The table below collects the density of states near the Fermi level and Fermi velocity for 12 crystals that contain indium, computed with LDA in Elk. Before any of these calculations, the crystal structures had been relaxed with PBEsol, which is another method. As for the mean atomic mass, that's read straight off the formula rather than computed.

```
crystal,DOS within 0.2 eV of the Fermi level (states/eV per atom),mean atomic mass (u),mean Fermi velocity (×10⁵ m/s)
InCuO2 (P4mm),0.3,52.6,5.50
Li2InPd (F-43m),0.4,58.8,8.79
Li2InAg (F-43m),0.3,59.1,10.34
LiIn (Fd-3m),0.2,60.9,5.79
TiInCu2 (Heusler),0.5,72.4,4.41
InAs (rock salt),0.6,94.9,8.50
InPbS2 (P4/mmm),0.3,96.5,6.19
In2TeS (P4/mmm),0.4,97.3,8.91
YIn (CsCl type),0.5,101.9,4.21
InSb (rock salt),0.6,118.3,10.13
InPbTe2 (P4/mmm),0.4,144.3,5.58
InBi (rock salt),0.6,161.9,10.89
```

Sorting these crystals by density of states near the Fermi level tells us nothing clear about their Fermi velocity.